Computed band gap and electron affinity for films with (110) faces

The values in this table come from HSE06@PBE calculations in GPAW and cover the band gap and electron affinity of 14 films with (110) faces. A relaxation with PBEsol precedes these calculations and supplies the crystal structures.

```
crystal         crystal structure                     film  band gap (eV)  electron affinity (eV)
HgTe(110)                       –  12 Å, Te at the surface           0.98                    4.19
In2SbAs(110)                    –   9 Å, As at the surface           1.08                    3.88
Ba3Pb2S5(110)                   –  11 Å, Pb at the surface           1.29                    4.43
Sn3Se3S2O(110)                  –    8 Å, O at the surface           1.37                    5.01
SiGe(110)             zinc blende         17.7 Å, H-capped           1.41                    3.34
GaAlN2(110)                P4/mmm                    6.2 Å           1.57                    3.46
CdTe(110)                       –  14 Å, Te at the surface           1.96                    3.67
LiZnP(110)                      –   8 Å, Li at the surface           2.04                    2.51
CsKS(110)            half-Heusler                    8.2 Å           2.52                    1.45
GeS2(110)                   I-42d                    5.9 Å           3.08                    4.28
BN(110)               zinc blende                   19.1 Å           4.01                    3.60
Li2S(110)            antifluorite                    8.0 Å           4.50                    1.57
KF(110)                 rock salt                    3.8 Å           6.79                    0.83
CaSO4(110)                  F-43m                    6.0 Å           6.88                    1.93
```

The largest electron affinity belongs to Sn3Se3S2O(110) (5.01 eV), the smallest to KF(110) (0.83 eV). Crystals with a larger band gap mostly have a smaller electron affinity. Counter to this tendency, the electron affinity of GeS2(110) (4.28 eV) is larger than that of SiGe(110) (3.34 eV), even though the band gap of GeS2(110) is larger (3.08 eV vs 1.41 eV). A further exception is Sn3Se3S2O(110). Compared with HgTe(110), it shows a larger band gap (1.37 eV versus 0.98 eV) but an electron affinity that is larger (5.01 eV versus 4.19 eV).